**Data on crystals of space group Pn-3m: density and volume per atom**

Calculated with PBE in VASP 6.6.1, the density and volume per atom of 7 crystals of space group Pn-3m are set out below. Mean atomic masses are taken from the formulae and do not come from the calculations.

```
crystal	density (g/cm³)	mean atomic mass (u)	volume per atom (Å³)
Ti2Si3	2.96	36.0	20.2
Ga2Cl3	2.78	49.2	29.3
Al3Rh2	5.03	57.4	18.9
Zr2Cl	4.47	72.6	27.0
PtF2	6.74	77.7	19.1
Ba2O	4.13	96.9	39.0
Os2N	15.63	131.5	14.0
```

- Of the crystals listed, Ba2O has the largest volume per atom (39.0 Å³) and Os2N the smallest volume per atom (14.0 Å³).
- On the whole, a higher density goes with a smaller volume per atom.
- One departure from the tendency involves Zr2Cl and Ti2Si3. Although Zr2Cl has the higher density of the two, at 4.47 g/cm³ against 2.96 g/cm³, its volume per atom of 27.0 Å³ is larger than the 20.2 Å³ of Ti2Si3.
- With a mean atomic mass of 72.6 u against 36.0 u for Ti2Si3, Zr2Cl ends up the denser of the pair despite its larger volume per atom. Because density is mean atomic mass divided by volume per atom, the heavier atoms account for this entirely.